# Computed density and volume per atom, crystals of space group Pm

Given: the density and volume per atom of 7 crystals of space group Pm, as calculated with PET-OMat-S in UPET 0.3.1. The mean atomic mass needs no calculation of the crystal. The formula gives it.

```json
[
  {"crystal": "AlGa2BN4", "density (g/cm³)": 4.90, "volume per atom (Å³)": 9.873, "mean atomic mass (u)": 29.16},
  {"crystal": "Al3InN4", "density (g/cm³)": 4.41, "volume per atom (Å³)": 11.857, "mean atomic mass (u)": 31.47},
  {"crystal": "Hf2SiGeO8", "density (g/cm³)": 7.52, "volume per atom (Å³)": 10.771, "mean atomic mass (u)": 48.81},
  {"crystal": "ZrTi2PdSi4", "density (g/cm³)": 5.36, "volume per atom (Å³)": 15.711, "mean atomic mass (u)": 50.71},
  {"crystal": "Li8Ga2Au4AsP", "density (g/cm³)": 7.50, "volume per atom (Å³)": 15.074, "mean atomic mass (u)": 68.05},
  {"crystal": "Zr2HfWSi4", "density (g/cm³)": 8.22, "volume per atom (Å³)": 16.587, "mean atomic mass (u)": 82.14},
  {"crystal": "Mn3Fe2Ni4Pt3", "density (g/cm³)": 12.63, "volume per atom (Å³)": 12.009, "mean atomic mass (u)": 91.38}
]
```

Crystals with a higher mean atomic mass mostly have a larger volume per atom. Mn3Fe2Ni4Pt3 breaks this tendency: its mean atomic mass is higher than that of ZrTi2PdSi4 (91.38 u against 50.71 u), yet its volume per atom is smaller (12.009 Å³ against 15.711 Å³). Zr2HfWSi4 has the largest volume per atom in the table, 16.587 Å³. AlGa2BN4 has the smallest volume per atom, 9.873 Å³.